# Density of states near the Fermi level, distance to the site's neighbours and substitution energy of point defects in crystals that contain copper

The table below lists the density of states near the Fermi level, distance to the site's neighbours and substitution energy of 15 point defects in crystals that contain copper, calculated with PBE in the unnamed plane-wave code.

| crystal | crystal structure | defect | DOS within 0.4 eV of the Fermi level (states/eV per atom) | mean distance to neighbours (Å) | substitution energy (eV) |
|---|---|---|---|---|---|
| SrCu2O3 | Pmmn | Y-doped, cell of 48 atoms | 0.32 | 2.4549 | -1.7 |
| Cu3Pt | Cu3Au type | Zn-doped, cell of 32 atoms | 0.35 | 2.6151 | 0.1 |
| SrCa2Cu3O6 | Cmmm | N-doped, cell of 24 atoms | 0.32 | 1.8731 | 4.4 |
| Cu2Sb | P4/nmm | Ag-doped, −1.5% biaxial strain in the (001) plane, cell of 24 atoms | 0.31 | 2.7830 | 0.4 |
| Al3NiCu2 | P2/m | Co-doped, cell of 24 atoms | 0.24 | 2.5235 | 0.1 |
| LuCu5 | F-43m | Fe-doped, cell of 24 atoms | 0.67 | 2.9254 | 1.1 |
| ScCu | CsCl type | W-doped, cell of 32 atoms | 0.88 | 2.6763 | 2.3 |
| BaZnCuAs2 | I-4m2 | Sr-doped, cell of 25 atoms | 0.39 | 3.7040 | 0.2 |
| Cu3Se2S | Cmcm | P-doped, cell of 36 atoms | 0.38 | 2.2604 | 0.3 |
| Al3Cu2 | P-3m1 | Ge-doped, +1.6% biaxial strain in the (0001) plane, cell of 45 atoms | 0.30 | 2.7997 | 0.7 |
| Co3Cu3Se2S4 | P3m1 | Zn-doped, cell of 36 atoms | 0.68 | 2.3828 | -0.2 |
| La2CuO4 | Cmce | Ag-doped, cell of 28 atoms | 0.14 | 2.1686 | 1.5 |
| Cu3SbSe4 | I-42m | S-doped, cell of 32 atoms | 0.44 | 2.3532 | -0.1 |
| CuO | P4_2/mmc | N-doped, cell of 32 atoms | 0.55 | 1.9137 | 2.6 |
| Cu6PtAs | Fm-3m | Pd-doped, cell of 32 atoms | 0.34 | 2.6488 | 0.2 |

A comparison of the distance to the site's neighbours with the substitution energy reveals no clear trend for the crystals listed. Of all entries, N-doped SrCa2Cu3O6 shows the highest substitution energy, 4.4 eV, and Y-doped SrCu2O3 the lowest, -1.7 eV. The defects considered are in the neutral charge state. Their energies are given for atoms exchanged with the pure elements.